Results for crystals with the zinc-blende structure: mean nearest-neighbour distance and band gap

Each row is one of 8 crystals with the zinc-blende structure. The columns hold the mean nearest-neighbour distance and band gap. We calculated them in VASP with OFR2.

\begin{tabular}{lrr}
\hline
crystal & mean nearest-neighbour distance (Å) & band gap (eV) \\
\hline
MgSe & 2.5549 & 2.976 \\
BiTe & 3.0765 & 0.000 \\
SiC & 1.8918 & 1.401 \\
CdSe & 2.6360 & 0.750 \\
CdTe & 2.8120 & 0.954 \\
BeTe & 2.4398 & 2.144 \\
SiGe & 2.3937 & 0.665 \\
MgTe & 2.7744 & 2.812 \\
\hline
\end{tabular}

The mean nearest-neighbour distance and the band gap do not follow each other in any clear way in this set. Here is a pair with almost the same mean nearest-neighbour distance: CdTe at 2.8120 Å, MgTe at 2.7744 Å. The band gap tells them apart. It is 0.954 eV for CdTe and 2.812 eV for MgTe.